# The density of states near the Fermi level and work function of films that contain nickel

Each row of the table is one of 11 films that contain nickel. The columns give the density of states near the Fermi level and work function from r2SCAN calculations. The unnamed code was used for all of them. The geometries come from an earlier relaxation with LDA.

```
crystal,crystal structure,film,DOS within 0.2 eV of the Fermi level (states/eV per atom),work function (eV)
TiCoNiSi6(100),I4mm,7.2 Å,0.3,4.759
NiPdSi2(010),P2_1/m,6.7 Å,0.4,4.730
NiGe(100),Pnma,10.5 Å,0.4,4.737
NiAuSn8(010),C222,17.1 Å,0.4,4.164
NiSiAs(110),half-Heusler,9.9 Å,0.4,4.798
Ni3Sn2Sb2(001),C2/m,10.1 Å,0.5,4.269
NiPdGe2(010),Pmc2_1,5.9 Å,0.5,4.222
NiCu3(11-20),R-3m,7.4 Å,0.6,4.363
CoNi2O3(001),Immm,4.5 Å,0.6,4.672
Co2Ni2Pd(110),I4mm,7.1 Å,0.9,4.726
Co2NiPt3(11-20),–,"8 Å, Ni at the surface",0.9,4.763
```

The largest work function in the table is that of NiSiAs(110). The smallest is that of NiAuSn8(010). There is no clear tendency linking the density of states near the Fermi level to the work function here. Among the crystals that contain silicon, 3 in all, the mean work function is 4.762 eV. Among the remaining ones it is 4.489 eV.